The data cover 6 sheets that contain sulfur. Their effective electron mass, effective hole mass and mean nearest-neighbour distance were computed in SIESTA at the LDA level.

```
crystal	form	electron mass (mₑ)	hole mass (mₑ)	mean nearest-neighbour distance (Å)
Cu2WS4	2 layers	0.585	0.795	2.244
SiS2	3 layers	0.260	0.338	2.303
WS2	3 layers	0.615	0.622	2.394
TiSn2S6	2 layers	0.592	0.321	2.485
ZrS2	single layer	0.430	0.229	2.537
HfSeS	3 layers	0.355	0.192	2.556
```

The mean nearest-neighbour distance mostly falls as the effective hole mass rises. Crystals with a larger effective hole mass usually show a smaller mean nearest-neighbour distance. WS2 and SiS2 form an exception. The effective hole mass of WS2 is 0.622 mₑ, against 0.338 mₑ for SiS2. The mean nearest-neighbour distance of WS2 is 2.394 Å, which is larger than the 2.303 Å of SiS2.